The table lists band gaps for 14 crystals that contain caesium, calculated with r2SCAN in the unnamed plane-wave code. All crystal structures had been relaxed with PBE before these calculations. Unlike the other columns, the mean atomic mass follows from the formula alone.

| crystal | mean atomic mass (u) | band gap (eV) |
|---|---|---|
| CsBi (P2_1/c) | 170.94 | 0.49 |
| Cs2LaYZn2Te6 (C2/m) | 115.83 | 1.91 |
| CsYCd8 (C2/m) | 112.11 | 0.00 |
| CsYAg8 (C2/m) | 108.48 | 0.00 |
| Cs2PtC2 (P-3m1) | 96.98 | 1.39 |
| CsYZn8 (C2/m) | 74.49 | 0.00 |
| CsInBrF2 (Imm2) | 73.13 | 3.34 |
| Cs5LiS6 (Amm2) | 71.99 | 1.70 |
| Cs4NbBiCl12 (R-3m) | 69.94 | 0.73 |
| Cs2HgMoF6 (Fm-3m) | 67.63 | 0.00 |
| Cs4VBiCl12 (R-3m) | 67.61 | 0.00 |
| CsGaBrF2 (Imm2) | 64.11 | 3.60 |
| Cs4CrPtF12 (R-3m) | 55.93 | 0.00 |
| CsLiZnF4 (P4/mmm) | 40.17 | 4.62 |

Sorting by the band gap gives no clear trend in the mean atomic mass. Crystals that contain fluorine (5 in all) average 2.31 eV in band gap, against 0.69 eV for the remaining ones.